This table gathers calculated mean nearest-neighbour distance and surface energy for 7 films that contain mercury. The calculations were done in MACE 0.3.16 with MACE-MPA-0.

```
crystal            crystal structure    film  mean nearest-neighbour distance (Å)  surface energy (J/m²)
AlInHgO4(11-20)                  R3m   5.0 Å                               1.8932                  0.494
Sr3Hg2(100)                   P4/mbm   9.1 Å                               3.3176                  0.422
MgHgS2(010)                       Cm  10.3 Å                               2.4640                  0.334
KHg2(110)                       Imma   6.7 Å                               3.3559                  0.225
Cd2Hg3Te3Se2(010)                 Cm   4.6 Å                               2.6921                  0.105
HgTe(110)                zinc blende  13.8 Å                               2.8316                  0.099
AlGaHgO4(11-20)                  R3m   4.7 Å                               1.8592                  0.094
```

The highest surface energy belongs to AlInHgO4(11-20) (0.494 J/m²). The lowest surface energy belongs to AlGaHgO4(11-20) (0.094 J/m²). The mean nearest-neighbour distance does not follow the surface energy in any obvious direction for this set.